The table lists isotopically pure lattice thermal conductivity at 300 K and volume per atom for 16 crystals that contain indium. I calculated all values with PET-OMAD-S in UPET.

| crystal | lattice thermal conductivity at 300 K, single isotopes (W/(m K)) | volume per atom (Å³) |
|---|---|---|
| AlIn2N3 (I-4m2) | 70 | 13.7 |
| AlGa3InN5 (R3m) | 66 | 12.0 |
| InAs (zinc blende) | 21 | 28.3 |
| Al2InSbP2 (Cm) | 18 | 24.5 |
| Ga3InAs4 (P-43m) | 17 | 24.1 |
| InAlSb2 (P-4m2) | 13 | 31.7 |
| GaIn3Cd2O8 (R-3m) | 11 | 13.3 |
| In5SbAs4 (Imm2) | 9 | 29.4 |
| In5Sb4As (R3m) | 8 | 33.3 |
| In2CuAsTe2 (I-4m2) | 8 | 29.3 |
| In5Sb3As2 (Imm2) | 8 | 31.9 |
| Sc2AlIn2N5 (R-3m) | 7 | 11.1 |
| In2CuAsSe2 (I-4m2) | 7 | 25.4 |
| In6SbAs4P (P3m1) | 7 | 28.8 |
| In2CuAsS2 (I-4m2) | 7 | 23.1 |
| InCuSe2 (P-4m2) | 6 | 24.1 |

The isotopically pure lattice thermal conductivity at 300 K ranges from 6 W/(m K) for InCuSe2 to 70 W/(m K) for AlIn2N3. Sorting by isotopically pure lattice thermal conductivity at 300 K gives no clear order in the volume per atom. I split the table: 3 crystals contain nitrogen, with a mean isotopically pure lattice thermal conductivity at 300 K of 48 W/(m K). The rest have a mean of 11 W/(m K).